### Table of mean nearest-neighbour distance and effective electron mass for crystals of three elements

The following table gathers 6 crystals of three elements, together with their mean nearest-neighbour distance and effective electron mass as calculated at the r2SCAN level in the unnamed plane-wave code. Unlike the other columns, the mean atomic mass was not calculated but simply follows from the formula of each crystal.

```
crystal   structure  mean nearest-neighbour distance (Å)  mean atomic mass (u)  electron mass (mₑ)
In3AsP2       P-4m2                               2.5773                 80.22               0.049
Mg6TeS5          C2                               2.4780                 36.14               0.305
Sc4Ga3N7       C2/m                               2.0986                 34.79               0.472
ZnPbF4       Cmc2_1                               2.0787                 58.10               0.862
HfSi4C5        P3m1                               1.9114                 35.09               0.497
CsCN           Amm2                               1.8688                 52.98               0.688
```

As for the effective electron mass, the two ends of the range are marked by ZnPbF4 with 0.862 mₑ and by In3AsP2 with 0.049 mₑ. Crystals with a larger mean nearest-neighbour distance tend to have a smaller effective electron mass. Not every pair follows the trend. Compare ZnPbF4 and HfSi4C5: the mean nearest-neighbour distance is 2.0787 Å for ZnPbF4 and 1.9114 Å for HfSi4C5, while the effective electron mass is 0.862 mₑ and 0.497 mₑ, so here the effective electron mass is larger for the crystal whose mean nearest-neighbour distance is larger. Although the mean nearest-neighbour distance of Sc4Ga3N7 (2.0986 Å) is close to that of ZnPbF4 (2.0787 Å), the effective electron mass is 0.472 mₑ for Sc4Ga3N7 and 0.862 mₑ for ZnPbF4.